**Films with (11-20) faces: surface energy, mean nearest-neighbour distance and density of states near the Fermi level**

Below, 8 films with (11-20) faces are compared by their surface energy, mean nearest-neighbour distance and density of states near the Fermi level. Every entry is a calculated result, obtained with PBEsol in Quantum ESPRESSO 7.5.

```
crystal	crystal structure	film	surface energy (J/m²)	mean nearest-neighbour distance (Å)	DOS within 0.2 eV of the Fermi level (states/eV per atom)
SnPb(11-20)	R-3m	10.2 Å	0.42	3.1989	0.55
LiNiSeS(11-20)	P3m1	5.2 Å	0.71	2.2762	0.70
Ni3Ge2(11-20)	P-6m2	5.8 Å	1.50	2.3554	0.62
HfAs(11-20)	P6_3/mmc	7.5 Å	1.60	2.5967	0.54
LiMoO2(11-20)	R-3m	8.3 Å	1.83	2.0008	0.32
NbMoN2(11-20)	P-6m2	5.9 Å	2.04	2.0636	0.46
Ti2InC(11-20)	P6_3/mmc	7.8 Å	2.47	2.2640	0.86
WMo3N4(11-20)	P-6m2	7.1 Å	2.76	2.0842	0.59
```

The mean nearest-neighbour distance ranges from 2.0008 Å for LiMoO2(11-20) to 3.1989 Å for SnPb(11-20). A higher surface energy usually goes together with a smaller mean nearest-neighbour distance in this table. The tendency does not hold for HfAs(11-20) and LiNiSeS(11-20). Of the two, HfAs(11-20) has the higher surface energy, at 1.60 J/m² compared with 0.71 J/m². Its mean nearest-neighbour distance, however, is larger: 2.5967 Å compared with 2.2762 Å. Ti2InC(11-20) and LiMoO2(11-20) form a second exception. Ti2InC(11-20) has the higher surface energy of the two, at 2.47 J/m² against 1.83 J/m². Its mean nearest-neighbour distance, however, is larger than that of LiMoO2(11-20), at 2.2640 Å against 2.0008 Å.